For 16 crystals of two elements, the Drude plasma energy, formation energy and Debye temperature were calculated with PBEsol using VASP 6.6.1, and the results are given below.

| crystal | structure | Drude plasma energy (eV) | formation energy (eV/atom) | elastic Debye temperature (K) |
|---|---|---|---|---|
| TaNb2 | I4/mmm | 8.3 | -0.0081 | 264.3 |
| NiN | zinc blende | 8.2 | 0.3101 | 347.6 |
| Pd3Ir | Cu3Au type | 7.8 | 0.1331 | 352.0 |
| TiMo | Cmmm | 7.2 | -0.0949 | 328.9 |
| TaMo3 | Cmmm | 7.2 | -0.0724 | 404.9 |
| AlPt | R-3m | 7.1 | -0.7956 | 303.5 |
| Ni3Pd | Cmmm | 6.8 | 0.0572 | 449.2 |
| Ta2Mo3 | R-3m | 6.6 | -0.1714 | 368.4 |
| Ir3Si2 | P-3m1 | 6.3 | -0.6521 | 380.4 |
| Al3Cu2 | P-3m1 | 6.2 | -0.1696 | 441.8 |
| MnPt | P4/mmm | 6.0 | -0.3903 | 313.3 |
| TiRu | CsCl type | 5.0 | -0.7529 | 499.2 |
| HfOs | CsCl type | 4.5 | -0.7031 | 341.3 |
| ZrNi | Cmcm | 3.7 | -0.4753 | 285.2 |
| Ti3Ni2 | P-3m1 | 3.3 | -0.1327 | 322.7 |
| TaP | WC type | 2.1 | -1.0125 | 454.1 |

For most crystals in the table, a higher Drude plasma energy is accompanied by a higher formation energy. Against this tendency, the formation energy of AlPt (-0.7956 eV/atom) is lower than that of Ti3Ni2 (-0.1327 eV/atom), even though the Drude plasma energy of AlPt (7.1 eV) is higher than that of Ti3Ni2 (3.3 eV). At the upper end of the range of Drude plasma energy lies TaNb2 with 8.3 eV. At the lower end lies TaP with 2.1 eV. The Drude plasma energy of TiMo is 7.2 eV and that of AlPt is 7.1 eV, so the two are close in this respect. Their formation energy, however, is -0.0949 eV/atom and -0.7956 eV/atom respectively.